This table contains calculated values of elastic constant C44 and lattice thermal conductivity at 300 K for 14 crystals of space group I-4m2. All calculations were done in VASP 6.6.1 using PBEsol.

| crystal | C44 (GPa) | lattice thermal conductivity at 300 K (W/(m K)) |
|---|---|---|
| AlGa2In2Sb5 | 32.4 | 11 |
| Al2GaAs3 | 52.1 | 36 |
| AlGa2In2As5 | 44.0 | 16 |
| Mg2CdS3 | 26.8 | 10 |
| In3AsP2 | 40.4 | 32 |
| KLiZnTe2 | 6.6 | 1 |
| ZnCd2S3 | 29.8 | 10 |
| Si2Ge | 71.4 | 65 |
| MgZn2Te3 | 23.5 | 11 |
| Mg2Zn2CdTe5 | 20.4 | 5 |
| Ga2InSb2As | 34.2 | 9 |
| Al2InSb2As | 34.5 | 10 |
| Al2InSbAs2 | 40.2 | 20 |
| Ga3SbAs2 | 45.6 | 20 |

The elastic constant C44 is highest for Si2Ge (71.4 GPa) and lowest for KLiZnTe2 (6.6 GPa). There is a tendency for the lattice thermal conductivity at 300 K to be higher in crystals whose elastic constant C44 is higher. Ga2InSb2As has a higher elastic constant C44 than MgZn2Te3 (34.2 GPa against 23.5 GPa), but its lattice thermal conductivity at 300 K is lower (9 W/(m K) against 11 W/(m K)). Al2InSb2As and AlGa2In2Sb5 also deviate from the trend: Al2InSb2As has the higher elastic constant C44 (34.5 GPa against 32.4 GPa), but its lattice thermal conductivity at 300 K is lower (10 W/(m K) against 11 W/(m K)). Separating the 3 crystals that contain tellurium from the others gives mean elastic constants C44 of 16.8 GPa and 41.0 GPa, respectively.